# Shear modulus and bulk modulus of crystals of space group Amm2 that contain tin

The table below lists the shear modulus and bulk modulus of 12 crystals of space group Amm2 that contain tin, which we calculate with PET-OMat-S in UPET 0.3.1. We take the mean atomic mass from the formula, not from the calculations.

\begin{tabular}{lrrr}
\hline
crystal & mean atomic mass (u) & shear modulus (GPa) & bulk modulus (GPa) \\
\hline
Ba2TiSnO6 & 54 & 76.03 & 114.28 \\
NiCu5Sn2 & 77 & 42.06 & 113.64 \\
MgSn3O4 & 56 & 25.40 & 61.36 \\
Si2Ge3Sn2C & 65 & 27.60 & 63.20 \\
La2Zn6Ge2Sn & 85 & 35.38 & 65.91 \\
Co2CuAg3Sn2 & 93 & 20.56 & 89.27 \\
Si5Ge2Sn & 51 & 46.08 & 69.76 \\
Ca2GeSn & 68 & 22.69 & 40.26 \\
Co5AuSn2 & 91 & 42.73 & 138.61 \\
Ag2HgSnSe2S2 & 95 & 14.60 & 45.21 \\
TaV2Mn3Sn2 & 86 & 56.00 & 99.07 \\
Au4SnPbP4 & 124 & 25.59 & 78.87 \\
\hline
\end{tabular}

As a rule, where the bulk modulus is higher, the shear modulus is higher too. The tendency does not hold for Co2CuAg3Sn2 and Si2Ge3Sn2C. With 89.27 GPa against 63.20 GPa, Co2CuAg3Sn2 has the higher bulk modulus, yet its shear modulus (20.56 GPa) is lower than that of Si2Ge3Sn2C (27.60 GPa).